The 13 crystals of two elements in the table below were calculated with PBE+D3 in GPAW 26.7.0, and for each we give the volume per atom, elastic constant C44 and band gap.

| crystal | structure | volume per atom (Å³) | C44 (GPa) | band gap (eV) |
|---|---|---|---|---|
| ZnAg | CsCl type | 15.65 | 50.3 | 0.00 |
| CdAg | CsCl type | 18.94 | 41.4 | 0.00 |
| ZnSe | zinc blende | 22.63 | 39.7 | 1.32 |
| GaAs | wurtzite | 23.49 | 32.2 | 0.29 |
| AlAs | wurtzite | 23.18 | 31.4 | 1.74 |
| Mg2Sn | antifluorite | 25.41 | 27.2 | 0.00 |
| LiHg | CsCl type | 17.66 | 27.0 | 0.00 |
| CdSe | zinc blende | 28.38 | 21.1 | 0.58 |
| ZnTe | wurtzite | 28.30 | 18.9 | 1.31 |
| HgSe | zinc blende | 29.38 | 18.3 | 0.00 |
| CdSe | wurtzite | 28.37 | 11.6 | 0.64 |
| CdTe | wurtzite | 34.46 | 10.6 | 0.77 |
| AgBr | zinc blende | 29.86 | 1.7 | 1.06 |

As a rule, though not a strict one, the volume per atom decreases as the elastic constant C44 increases. One departure concerns GaAs and LiHg. With 32.2 GPa, GaAs has a higher elastic constant C44 than LiHg with 27.0 GPa, but its volume per atom is larger: 23.49 Å³ compared with 17.66 Å³.

Calculations with PBE+D3 usually give band gaps below the measured values.